**Calculated surface energy relative to the bulk and H2, ionisation energy, electron affinity and minimum direct gap of films with (100) faces**

This table holds calculated surface energy relative to the bulk and H2, ionisation energy, electron affinity and minimum direct gap for 9 films with (100) faces. The method was PBEsol, and the program was GPAW 26.7.0.

\begin{tabular}{lrrrrrr}
\hline
crystal & crystal structure & film & surface energy against bulk and H2 (J/m²) & ionisation energy (eV) & electron affinity (eV) & minimum direct gap (eV) \\
\hline
Si5Ge(100) & Imm2 & 7.8 Å, H-capped & 0.21 & 4.7 & 3.59 & 1.1 \\
SiGe2(100) & Imma & 7.9 Å, H-capped & 0.30 & 4.5 & 3.39 & 1.1 \\
Si3Sn(100) & Pmn2\_1 & 8.1 Å, H-capped & 0.20 & 4.7 & 3.60 & 1.1 \\
SiSn(100) & Imm2 & 4.2 Å, H-capped & 0.26 & 4.9 & 3.13 & 1.8 \\
SiGe3Sn2(100) & Imm2 & 8.3 Å, H-capped & 0.34 & 4.4 & 3.96 & 0.4 \\
GeSn(100) & Pmna & 4.3 Å, H-capped & 0.37 & 4.9 & 3.46 & 1.8 \\
Si2Ge3Sn(100) & Pmn2\_1 & 6.1 Å, H-capped & 0.27 & 4.7 & 3.34 & 1.4 \\
SiGe(100) & Pmma & 7.9 Å, H-capped & 0.26 & 4.6 & 3.39 & 1.2 \\
Ge(100) & P4\_32\_12 & 5.9 Å, H-capped & 0.45 & 5.1 & 3.87 & 1.3 \\
\hline
\end{tabular}

In most cases, where the minimum direct gap is larger, the ionisation energy is higher. SiGe(100) goes against this. Its minimum direct gap is larger than that of Si5Ge(100) (1.2 eV against 1.1 eV). Yet its ionisation energy is lower (4.6 eV against 4.7 eV).